The table lists 10 films with (010) faces that contain sulfur together with their electron affinity, minimum direct gap and ionisation energy. All values were calculated with LDA in GPAW 26.7.0. Before these calculations, each structure had been relaxed with r2SCAN.

\begin{tabular}{lrrrrr}
\hline
crystal & crystal structure & film & electron affinity (eV) & minimum direct gap (eV) & ionisation energy (eV) \\
\hline
MgZn2CdS4(010) & Cm & 5.9 Å & 3.999 & 2.42 & 6.4 \\
PbSO3(010) & P2\_1/m & 10.6 Å & 3.439 & 2.93 & 6.4 \\
SrSO3(010) & P2\_1/m & 5.3 Å & 1.953 & 4.46 & 6.0 \\
BaAg2SnS4(010) & I222 & 7.1 Å & 4.348 & 1.60 & 6.0 \\
Li3AlGa2Se3S3(010) & Cm & 11.0 Å & 3.930 & 2.21 & 5.9 \\
NaHS(010) & P2\_1/m & 9.0 Å & 2.682 & 3.01 & 5.6 \\
InBiS2(010) & P2\_1/m & 11.1 Å & 4.931 & 0.45 & 5.2 \\
MgPbS2(010) & Pmmn & 17.1 Å & 3.494 & 1.68 & 4.8 \\
TlBS3(010) & P2\_1/c & 17.6 Å & 3.129 & 1.87 & 4.8 \\
Pb4Te2SeS(010) & C2/m & 8.8 Å & 3.742 & 1.10 & 4.8 \\
\hline
\end{tabular}

SrSO3(010) has the largest minimum direct gap in the table, 4.46 eV. At the other end, InBiS2(010) has the smallest minimum direct gap, 0.45 eV. Compare the columns for minimum direct gap and electron affinity. Where the minimum direct gap is larger, the electron affinity is mostly smaller. MgZn2CdS4(010) and MgPbS2(010) go against this tendency. MgZn2CdS4(010) has the larger minimum direct gap of the two (2.42 eV and 1.68 eV), but its electron affinity of 3.999 eV is larger than that of MgPbS2(010), which is 3.494 eV.